Using GPAW 26.7.0 with r2SCAN, I obtained the density and volume per atom of 11 crystals of two elements, listed in the table below. Unlike the other columns, the mean atomic mass was not calculated but obtained from the formula.

| crystal | mean atomic mass (u) | density (g/cm³) | volume per atom (Å³) |
|---|---|---|---|
| Mn2B (I4/mcm) | 40.2 | 7.8 | 8.6 |
| SiO2 (I4_1/amd) | 20.0 | 3.9 | 8.6 |
| BP (NiAs type) | 20.9 | 3.4 | 10.3 |
| CuIr (P4/mmm) | 127.9 | 16.2 | 13.1 |
| RuSi2 (fluorite) | 52.4 | 5.8 | 15.0 |
| LuAl3 (Cu3Au type) | 64.0 | 5.9 | 18.0 |
| RhTe (rock salt) | 115.3 | 9.4 | 20.3 |
| Si5Sn (P-3m1) | 43.2 | 3.2 | 22.1 |
| AlSn (P3m1) | 72.8 | 5.4 | 22.3 |
| Bi2Se (P-3m1) | 165.6 | 8.7 | 31.6 |
| KSb2 (cubic Laves) | 94.2 | 4.9 | 32.1 |

For Bi2Se and KSb2 I obtain nearly equal volumes per atom (31.6 Å³ and 32.1 Å³) but distinctly different mean atomic masses, namely 165.6 u and 94.2 u. In general, the mean atomic mass is higher where the volume per atom is larger, though not in every case. This does not hold for Si5Sn and CuIr. Although the volume per atom of Si5Sn is larger (22.1 Å³ compared with 13.1 Å³), its mean atomic mass of 43.2 u is lower than the 127.9 u of CuIr. Another exception concerns AlSn and RhTe. Although the volume per atom of AlSn is larger (22.3 Å³ compared with 20.3 Å³), its mean atomic mass (72.8 u) is lower than that of RhTe (115.3 u).